**Maximum zone-centre phonon frequency without LO shift, mean nearest-neighbour distance and minimum direct gap of crystals that contain strontium**

The table below lists the maximum zone-centre phonon frequency without LO shift, mean nearest-neighbour distance and minimum direct gap of 6 crystals that contain strontium, all calculated with rev-vdW-DF2 in VASP.

| crystal | structure | max. phonon at Γ, no LO shift (cm⁻¹) | mean nearest-neighbour distance (Å) | minimum direct gap (eV) |
|---|---|---|---|---|
| SrBr2 | rutile | 148 | 3.03 | 4.263 |
| SrO | P4/nmm | 375 | 2.45 | 3.266 |
| Sr2MgS3 | P-3m1 | 311 | 2.84 | 3.047 |
| SrSnO2 | P4mm | 363 | 2.29 | 1.321 |
| SrSnCO | P3m1 | 502 | 2.21 | 0.547 |
| SrMgI4 | R-3m | 282 | 2.99 | 2.099 |

The minimum direct gap tends to follow the mean nearest-neighbour distance, being larger for most crystals whose mean nearest-neighbour distance is larger. SrMgI4 and SrO go against this tendency: with a mean nearest-neighbour distance of 2.99 Å, SrMgI4 exceeds SrO (2.45 Å) in this respect, yet its minimum direct gap, 2.099 eV, is smaller than that of SrO, 3.266 eV. SrBr2 stands out with the largest minimum direct gap, 4.263 eV, whereas the smallest value, 0.547 eV, is found for SrSnCO.